**Elastic constant C44, mean nearest-neighbour distance and formation energy in crystals of the CsCl type**

For 6 crystals of the CsCl type, the elastic constant C44, mean nearest-neighbour distance and formation energy given below were calculated with PET-OMat-S using UPET 0.3.1.

| crystal | C44 (GPa) | mean nearest-neighbour distance (Å) | formation energy (eV/atom) |
|---|---|---|---|
| ZnCu | 83.53 | 2.5629 | -0.09 |
| ZnIr | 115.42 | 2.6280 | -0.12 |
| FePd | 77.24 | 2.6382 | 0.06 |
| ZnAg | 53.53 | 2.7577 | -0.05 |
| ZnAu | 42.69 | 2.7588 | -0.22 |
| LiPb | 15.80 | 3.0888 | -0.29 |

LiPb has the lowest elastic constant C44 (15.80 GPa), and ZnIr the highest (115.42 GPa). A larger mean nearest-neighbour distance tends to go with a lower elastic constant C44. Although the mean nearest-neighbour distance of ZnIr is larger than that of ZnCu (2.6280 Å against 2.5629 Å), its elastic constant C44 is higher (115.42 GPa against 83.53 GPa). The series ZnCu 83.53 GPa, ZnAg 53.53 GPa, ZnAu 42.69 GPa, differing by one element down a group, shows an elastic constant C44 falling at every step.